### Crystals of two elements, calculated density, basal-plane product of resistivity and mean free path and basal-plane Drude plasma energy

In the table below, 7 crystals of two elements are listed together with their density, basal-plane product of resistivity and mean free path and basal-plane Drude plasma energy, which were calculated with PBEsol using VASP.

```
crystal  structure  density (g/cm³)  basal-plane product of resistivity and mean free path (×10⁻¹⁶ Ω m²)  basal-plane Drude plasma energy (eV)
Ti2S     CdI2 type             4.51                                                                32.01                                  2.03
ZrAl        P4/mmm             5.22                                                                 8.43                                  5.66
RuO2        rutile             7.16                                                                11.93                                  3.65
FeNi          R-3m             8.83                                                                 5.75                                  6.37
Cu3Sn       I4/mmm             9.29                                                                 9.00                                  7.79
CuAg       WC type            10.01                                                                 7.57                                  8.59
CoOs       WC type            16.97                                                                 5.06                                  7.18
```

For most entries, a higher basal-plane Drude plasma energy is accompanied by a higher density. ZrAl and RuO2 run against this tendency. Although ZrAl has the higher basal-plane Drude plasma energy (5.66 eV, compared with 3.65 eV for RuO2), its density of 5.22 g/cm³ is lower than the 7.16 g/cm³ of RuO2.